I calculated the volume per atom, density of states near the Fermi level and density of 17 crystals of space group P4/mbm with r2SCAN, using VASP 6.6.1, and put the results in the table below. The mean atomic mass isn't a calculated result. It follows directly from the formula.

```
crystal   volume per atom (Å³)  mean atomic mass (u)  DOS within 0.2 eV of the Fermi level (states/eV per atom)  density (g/cm³)
Lu2Pd2Pb                 21.40                154.00                                                       0.48           11.947
Lu2Pd2Sn                 20.87                136.30                                                       0.46           10.842
Hf3Ga2                   19.03                134.98                                                       1.00           11.781
La2InRh2                 23.41                119.69                                                       0.55            8.490
Lu2Pd2Si                 19.43                118.17                                                       0.45           10.098
Lu2InNi2                 18.61                116.43                                                       0.53           10.390
CsAsTe2                  39.20                115.76                                                       0.65            4.904
La2MgCu2                 24.67                 85.84                                                       0.85            5.778
Ga2Mo3                   15.15                 85.46                                                       0.68            9.369
Zr3Ga2                   19.91                 82.62                                                       1.05            6.891
Zr3Si2                   18.71                 65.97                                                       0.71            5.853
Mo3C2                    11.02                 62.37                                                       0.62            9.397
LiRh2Si2                 13.39                 53.79                                                       0.21            6.672
Sc2Al2Sn                 20.67                 52.52                                                       0.40            4.218
MgSc2Ga2                 19.89                 50.73                                                       0.63            4.236
LiY2Si2                  21.51                 48.18                                                       0.57            3.720
LiSc2Ga2                 19.24                 47.26                                                       0.69            4.078
```

The density ranges from 3.720 g/cm³ for LiY2Si2 up to 11.947 g/cm³ for Lu2Pd2Pb. As a rough trend, the entries with a higher mean atomic mass also have a higher density. One case that doesn't fit is CsAsTe2 compared with Mo3C2. The mean atomic mass of CsAsTe2 is 115.76 u and that of Mo3C2 is 62.37 u, but the density of CsAsTe2 (4.904 g/cm³) is lower than the 9.397 g/cm³ of Mo3C2. The density of CsAsTe2 is lower than that of Mo3C2 despite its heavier atoms, simply because the volume per atom of CsAsTe2 is 39.20 Å³, against 11.02 Å³ for Mo3C2. Lu2InNi2 and CsAsTe2 have nearly the same mean atomic mass (116.43 u and 115.76 u), but their density differs clearly: 10.390 g/cm³ against 4.904 g/cm³. Averaged over the 4 crystals that contain lutetium, the density is 10.819 g/cm³. For the rest it is 6.568 g/cm³.